Calculations with r2SCAN in VASP gave the change in volume per atom, substitution energy, distance to the site's neighbours and density of states near the Fermi level of 12 sulfur-doped crystals. These values are collected in the table.

\begin{tabular}{lrrrrrr}
\hline
crystal & crystal structure & defect & change in volume (\%) & substitution energy (eV) & mean distance to neighbours (Å) & DOS within 0.4 eV of the Fermi level (states/eV per atom) \\
\hline
Y2PCl3 & P4/mmm & S-doped, cell of 24 atoms & -0.72 & -2.248 & 2.815 & 0.1 \\
Al2PN & R-3m & S-doped, cell of 28 atoms & 0.50 & -0.895 & 2.437 & 0.2 \\
Zr3NbC4 & R-3m & S-doped, cell of 32 atoms & 2.26 & -0.816 & 2.494 & 0.2 \\
YSe & rock salt & S-doped, cell of 32 atoms & -0.63 & -0.527 & 2.734 & 0.5 \\
MgCr5Se8 & F-43m & S-doped, cell of 28 atoms & -0.98 & -0.269 & 2.448 & 0.2 \\
PdSe2 & Pa-3 & S-doped, cell of 24 atoms & -0.83 & 0.111 & 2.492 & 0.6 \\
ZrHfCN & R3m & S-doped, cell of 28 atoms & 2.71 & 0.440 & 2.492 & 0.2 \\
Hf2TiCN2 & P3m1 & S-doped, cell of 24 atoms & 3.41 & 0.611 & 2.411 & 0.3 \\
W2C & P-31m & S-doped, cell of 27 atoms & 3.12 & 2.242 & 2.360 & 0.4 \\
Zr4O & Pm-3m & S-doped, cell of 35 atoms & 3.05 & 2.772 & 2.470 & 0.7 \\
Ti3CrN4 & P4/mmm & S-doped, cell of 32 atoms & 3.96 & 3.064 & 2.319 & 0.4 \\
Zr3O & R-3c & S-doped, cell of 32 atoms & 2.59 & 3.189 & 2.447 & 0.6 \\
\hline
\end{tabular}

The density of states near the Fermi level tends to follow the substitution energy. It is mostly higher where the substitution energy is higher. S-doped ZrHfCN is an exception. Its substitution energy is higher than that of S-doped YSe, 0.440 eV against -0.527 eV. Yet its density of states near the Fermi level is lower, 0.2 states/eV per atom against 0.5 states/eV per atom. No charged defects are included. The energies are for atom exchange with the pure elements.